# Table of volume per atom and density for crystals of space group Pnnm

Calculated values of volume per atom and density for 10 crystals of space group Pnnm follow. All runs used PET-OMAD-S in UPET 0.3.1.

| crystal | volume per atom (Å³) | density (g/cm³) |
|---|---|---|
| In4Se3 | 26.98 | 6.120 |
| FeSb2 | 19.32 | 8.577 |
| CuSe2 | 18.81 | 6.518 |
| LiAgS2 | 17.54 | 4.235 |
| FeAs2 | 14.77 | 7.709 |
| P2TeO8 | 12.79 | 3.747 |
| FeP2 | 12.30 | 5.300 |
| HfMoN2 | 10.76 | 11.670 |
| Co2C | 8.76 | 8.203 |
| RuB4 | 8.10 | 5.919 |

No clear trend links density and volume per atom across these crystals. For mass in u and volume per atom in Å³, density in g/cm³ is 1.6605 times the mean atomic mass divided by the volume per atom. In the series FeP2 12.30 Å³, FeAs2 14.77 Å³, FeSb2 19.32 Å³, one element moves down its group, and the volume per atom rises at each step. In4Se3 has the largest volume per atom in the table (26.98 Å³), and RuB4 has the smallest (8.10 Å³).